I calculated the ionisation energy and minimum direct gap of 14 films that contain gallium with PBEsol+D3(BJ), using GPAW 26.7.0, and collect the results in the table below. All calculations start from structures that I relaxed previously with PBE.

| crystal | crystal structure | film | ionisation energy (eV) | minimum direct gap (eV) |
|---|---|---|---|---|
| GaAgSe2(110) | I-42d | 6.4 Å | 5.774 | 1.6 |
| GaN(110) | zinc blende | 8.0 Å | 5.826 | 1.5 |
| GaInSb2(11-20) | P3m1 | 9.1 Å | 4.822 | 1.0 |
| AlGa2As3(100) | Imm2 | 4.1 Å | 5.307 | 1.9 |
| GaInN2(010) | Pmc2_1 | 17.7 Å | 5.209 | 0.4 |
| GaInSbAs(11-20) | R3m | 6.6 Å | 4.833 | 0.5 |
| Al3Ga2As3P2(100) | Imm2 | 8.0 Å | 5.386 | 1.2 |
| Al5GaAs4P2(010) | Cm | 18.0 Å | 5.314 | 1.4 |
| GaInP2(100) | Pmn2_1 | 6.1 Å | 5.566 | 1.5 |
| Ga2O3(0001) | R-3c | 6.8 Å | 7.291 | 2.9 |
| GaAlN2(11-20) | P3m1 | 7.9 Å | 5.760 | 2.1 |
| Al4GaP5(100) | I-4 | 13.1 Å | 5.585 | 1.0 |
| GaP(11-20) | wurtzite | 5.8 Å | 5.665 | 1.5 |
| Al2Ga3As3P2(100) | Imm2 | 4.0 Å | 5.587 | 1.9 |

- The calculated ionisation energy is lowest for GaInSb2(11-20), with 4.822 eV, and highest for Ga2O3(0001), with 7.291 eV.
- On the whole, the ionisation energy rises with the minimum direct gap: where the minimum direct gap is larger, the ionisation energy is mostly higher too.
- I find a departure from this tendency in AlGa2As3(100) and Al4GaP5(100). The minimum direct gap is 1.9 eV for AlGa2As3(100) and 1.0 eV for Al4GaP5(100), so it is larger for AlGa2As3(100), yet the ionisation energy of AlGa2As3(100), 5.307 eV, is lower than the 5.585 eV of Al4GaP5(100).